Using SIESTA 5.4.2 at the WC level, I obtained the ionisation energy, mean nearest-neighbour distance and surface energy for 15 films that contain oxygen, as tabulated below.

```
crystal       crystal structure    film  ionisation energy (eV)  mean nearest-neighbour distance (Å)  surface energy (J/m²)
BaSrO2(110)              P4/mmm  10.9 Å                     2.5                                2.525                    0.5
In2O3(0001)                R-3c   9.7 Å                     7.0                                2.104                    1.2
Ag2O(111)                 Pn-3m  10.9 Å                     5.1                                2.055                    0.7
BaO(001)              rock salt   8.2 Å                     2.4                                2.670                    0.6
PbCO3(010)                 Pnma   7.7 Å                     6.6                                1.534                    0.6
Sr2SnO4(110)               Cmce  10.4 Å                     4.9                                2.160                    1.3
GeO2(0001)               P3_121   5.6 Å                     8.1                                1.724                    1.7
LiCuO2(100)                C2/m  12.5 Å                     5.9                                1.902                    0.4
YVO4(110)              I4_1/amd   7.5 Å                     7.3                                1.807                    0.9
LaOF(11-20)                R-3m   6.0 Å                     4.4                                2.392                    1.0
TiO2(100)                rutile  13.9 Å                     7.5                                1.874                    0.9
CaO2(010)                  C2/c   3.5 Å                     5.1                                1.743                    1.1
LaNbO4(001)              I4_1/a  11.5 Å                     6.7                                1.962                    0.8
Rh2O3(0001)                R-3c   7.0 Å                     4.8                                1.970                    1.6
LiAlO2(001)            P4_12_12   4.7 Å                     6.1                                1.755                    1.8
```

Of all entries, GeO2(0001) has the highest ionisation energy (8.1 eV) and BaO(001) the lowest (2.4 eV). As a rule, though not without exceptions, the crystals with a higher ionisation energy are those whose mean nearest-neighbour distance is smaller. An exception: In2O3(0001) has a higher ionisation energy than CaO2(010) (7.0 eV against 5.1 eV), yet its mean nearest-neighbour distance of 2.104 Å is larger than the 1.743 Å of CaO2(010).